**Computed effective electron mass and band gap of selected crystals that contain yttrium**

The effective electron mass and band gap of 11 crystals that contain yttrium were obtained from r2SCAN+rVV10 calculations performed with VASP and are collected in the table. All structures had been relaxed previously, using PBEsol. The column for the mean atomic mass is given by the formula and does not depend on the calculations.

<table>
<tr><th>crystal</th><th>electron mass (mₑ)</th><th>mean atomic mass (u)</th><th>band gap (eV)</th></tr>
<tr><td>Y2Tl2S3O (Pm)</td><td>0.631</td><td>87.34</td><td>1.6</td></tr>
<tr><td>YScAl2N4 (Pmm2)</td><td>0.372</td><td>30.48</td><td>1.2</td></tr>
<tr><td>LaYO3 (P3m1)</td><td>0.975</td><td>55.16</td><td>4.5</td></tr>
<tr><td>YSc3B2N6 (Cm)</td><td>1.286</td><td>27.45</td><td>2.4</td></tr>
<tr><td>YTaO4 (I4_1/a)</td><td>1.866</td><td>55.64</td><td>4.8</td></tr>
<tr><td>CsKY2Cd2N4 (I-42m)</td><td>0.251</td><td>63.07</td><td>0.5</td></tr>
<tr><td>Y3TaO7 (C222_1)</td><td>1.183</td><td>50.88</td><td>4.0</td></tr>
<tr><td>YAsO4 (I4_1/a)</td><td>0.503</td><td>37.97</td><td>4.5</td></tr>
<tr><td>YAlN2 (R-3m)</td><td>0.333</td><td>35.98</td><td>1.1</td></tr>
<tr><td>LaYSc2O6 (P-3m1)</td><td>0.929</td><td>41.37</td><td>3.7</td></tr>
<tr><td>YSc2In2N5 (Cm)</td><td>0.475</td><td>47.85</td><td>1.6</td></tr>
</table>

Among the crystals listed, the band gap is largest for YTaO4, at 4.8 eV, and smallest for CsKY2Cd2N4, at 0.5 eV. The effective electron mass and the band gap are found to rise together in most cases. Not every pair fits. For YSc3B2N6 the effective electron mass is 1.286 mₑ and the band gap is 2.4 eV. For YAsO4 they are 0.503 mₑ and 4.5 eV. The band gap of YSc3B2N6 is smaller, although its effective electron mass is larger.